Calculations with CHGNet 0.3.0 in the chgnet package gave the Poisson's ratio and volume per atom for 9 crystals of the CsCl type, which are tabulated below.

| crystal | Poisson's ratio | volume per atom (Å³) |
|---|---|---|
| AlRh | 0.362 | 13.570 |
| AlIr | 0.379 | 13.724 |
| VMn | 0.420 | 11.923 |
| ZnCu | 0.427 | 12.951 |
| YHg | 0.430 | 25.977 |
| HfCo | 0.442 | 15.787 |
| ScAg | 0.458 | 20.420 |
| ZnAg | 0.474 | 16.145 |
| ZnAu | 0.484 | 16.296 |

A higher Poisson's ratio was, as a rule, accompanied by a larger volume per atom. The comparison of ZnAg with YHg ran counter to this: a Poisson's ratio of 0.474 against 0.430 came with a volume per atom of 16.145 Å³ against 25.977 Å³, so the volume per atom of ZnAg was smaller. A second deviation was observed for VMn, whose Poisson's ratio of 0.420 exceeded the 0.362 of AlRh, and whose volume per atom of 11.923 Å³ was nonetheless smaller than that of AlRh (13.570 Å³). The extremes of the Poisson's ratio were 0.484 for ZnAu and 0.362 for AlRh. Replacing one element by the next heavier member of its group increased the Poisson's ratio at each step: ZnCu 0.427, ZnAg 0.474, ZnAu 0.484. The mean Poisson's ratio was 0.462 among the 3 crystals that contain zinc and 0.415 among the others.